## Table of lattice parameter a and density of states near the Fermi level for crystals of space group P2_13

The lattice parameter a and density of states near the Fermi level of 8 crystals of space group P2_13 follow. They were calculated with GPAW, using LDA. The mean atomic mass is not a calculated result. It follows from the formula.

```
crystal  mean atomic mass (u)  a (Å)  DOS within 0.2 eV of the Fermi level (states/eV per atom)
MnSi                     41.5   4.44                                                      0.880
AlCo                     43.0   4.51                                                      0.744
NiSi                     43.4   4.44                                                      0.318
AlRu                     64.0   4.75                                                      0.740
PdSi                     67.3   4.79                                                      0.348
ReSi                    107.1   4.73                                                      0.637
AlPt                    111.0   4.84                                                      0.209
PtGe                    133.9   5.01                                                      0.307
```

Of all entries, MnSi has the highest density of states near the Fermi level: 0.880 states/eV per atom. At the other end is AlPt, with 0.209 states/eV per atom. There is a negative tendency. Where the mean atomic mass is higher, the density of states near the Fermi level is mostly lower. Compare ReSi and NiSi. The mean atomic mass of ReSi is higher: 107.1 u against 43.4 u. But its density of states near the Fermi level is higher: 0.637 states/eV per atom against 0.318 states/eV per atom. The mean atomic mass is almost equal for AlCo (43.0 u) and NiSi (43.4 u). The density of states near the Fermi level is not: 0.744 states/eV per atom against 0.318 states/eV per atom.